Computed band gap, mean nearest-neighbour distance, electron affinity and ionisation energy across single layers

I run r2SCAN+SOC calculations in the unnamed code for 11 single layers, and the table shows the resulting band gap, mean nearest-neighbour distance, electron affinity and ionisation energy.

```
crystal    band gap (eV)  mean nearest-neighbour distance (Å)  electron affinity (eV)  ionisation energy (eV)
TiS2                0.31                                 2.42                     5.8                   6.078
ZrHfSnSe6           0.33                                 2.69                     5.7                   6.035
Sb2Te3              0.54                                 3.04                     4.5                   5.077
TaRhS4              0.71                                 2.38                     5.5                   6.174
TiSn3SeS7           0.78                                 2.50                     6.0                   6.752
WTe2                0.79                                 2.73                     3.8                   4.556
ZrPtSnSe6           0.87                                 2.57                     5.1                   5.919
MoO2                1.03                                 2.03                     5.9                   6.892
HfSeS               1.12                                 2.61                     5.7                   6.802
PbF4                3.52                                 2.03                     7.5                  11.028
GeF4                5.69                                 1.77                     5.5                  11.231
```

Of all the crystals here, GeF4 comes out with the highest ionisation energy (11.231 eV), while WTe2 has the lowest (4.556 eV). I see a tendency for the mean nearest-neighbour distance to be smaller in crystals whose ionisation energy is higher. Compare HfSeS with TiS2. The ionisation energy is 6.802 eV for HfSeS and 6.078 eV for TiS2. The mean nearest-neighbour distance is 2.61 Å and 2.42 Å. So HfSeS has the higher ionisation energy and yet the larger mean nearest-neighbour distance. The ionisation energy hardly separates MoO2 (6.892 eV) from HfSeS (6.802 eV), while the mean nearest-neighbour distance does: 2.03 Å for MoO2, 2.61 Å for HfSeS.